All values in the table are calculated results: the density, band gap and shortest interatomic distance of 18 crystals with the cubic perovskite structure, obtained with PBEsol in the unnamed plane-wave code.

| crystal | density (g/cm³) | band gap (eV) | shortest distance (Å) |
|---|---|---|---|
| LaReN3 | 10.11 | 0.00 | 1.96 |
| NaCdI3 | 4.31 | 0.00 | 2.92 |
| LaNiO3 | 7.55 | 0.00 | 1.89 |
| CaTiSe3 | 4.53 | 0.00 | 2.46 |
| SrFeO3 | 5.88 | 0.00 | 1.89 |
| NaCoBr3 | 4.35 | 0.00 | 2.48 |
| LaTiO3 | 6.54 | 0.00 | 1.95 |
| CaSnS3 | 3.50 | 0.00 | 2.47 |
| CsSnBr3 | 4.26 | 0.22 | 2.88 |
| CsGeBr3 | 4.51 | 0.35 | 2.74 |
| AgNbO3 | 6.70 | 1.40 | 1.98 |
| CsPbBr3 | 4.76 | 1.44 | 2.94 |
| AlBiO3 | 8.91 | 1.54 | 1.88 |
| TaAgO3 | 9.07 | 1.62 | 1.98 |
| NaNbO3 | 4.44 | 1.64 | 1.97 |
| KTaO3 | 7.03 | 2.14 | 1.99 |
| KVF3 | 3.43 | 2.16 | 2.07 |
| KMgF3 | 3.14 | 7.12 | 2.00 |

We looked for a link between the density and the band gap, but in this table there is no clear one. In general, PBEsol gives band gaps that are smaller than what is measured.